## Calculated minimum direct gap and effective hole mass for crystals of four elements

None of the numbers in this table were measured. They are the minimum direct gap and effective hole mass of 14 crystals of four elements, computed with AM05 in SIESTA. The atomic positions and cell shapes come from an earlier relaxation with PBEsol, a different method from the one used for the values themselves. One column is different in kind: the mean atomic mass is simply worked out from the formula of each crystal.

| crystal | structure | minimum direct gap (eV) | hole mass (mₑ) | mean atomic mass (u) |
|---|---|---|---|---|
| K3Mo2BrO7 | P6_3/mmc | 2.963 | 7.9 | 38.5 |
| TiSnPb2O6 | P4/mmm | 1.827 | 0.5 | 67.7 |
| Zn5Te2Se2S | R3m | 0.615 | 0.3 | 77.2 |
| MgTiSb2S6 | R3 | 0.799 | 0.6 | 50.8 |
| MgTiBi2S6 | R3 | 0.882 | 0.7 | 68.2 |
| Al2GaAs2P | Cm | 1.636 | 0.2 | 50.8 |
| K4TaAlCl12 | R-3m | 1.149 | 2.1 | 43.9 |
| MgTiIn2S6 | R3 | 1.061 | 1.9 | 49.4 |
| ScAlInN3 | Imm2 | 2.058 | 0.5 | 38.1 |
| ScAl2GaN4 | R-3m | 2.164 | 0.7 | 28.1 |
| BaHfAl2O6 | Imm2 | 3.796 | 1.3 | 46.6 |
| ScAl2GaN4 | Cm | 3.331 | 2.1 | 28.1 |
| Si2GeSnO8 | Imm2 | 2.340 | 1.3 | 31.3 |
| AlGa3In2P6 | P3m1 | 0.844 | 0.3 | 54.3 |

On the whole, the minimum direct gap and the mean atomic mass move in opposite directions: where the minimum direct gap is larger, the mean atomic mass is usually lower. Compare BaHfAl2O6 and ScAl2GaN4 (R-3m): the minimum direct gap is larger for BaHfAl2O6 (3.796 eV, against 2.164 eV), while the mean atomic mass is higher (46.6 u, against 28.1 u). The largest minimum direct gap belongs to BaHfAl2O6 (3.796 eV), while Zn5Te2Se2S has the smallest (0.615 eV).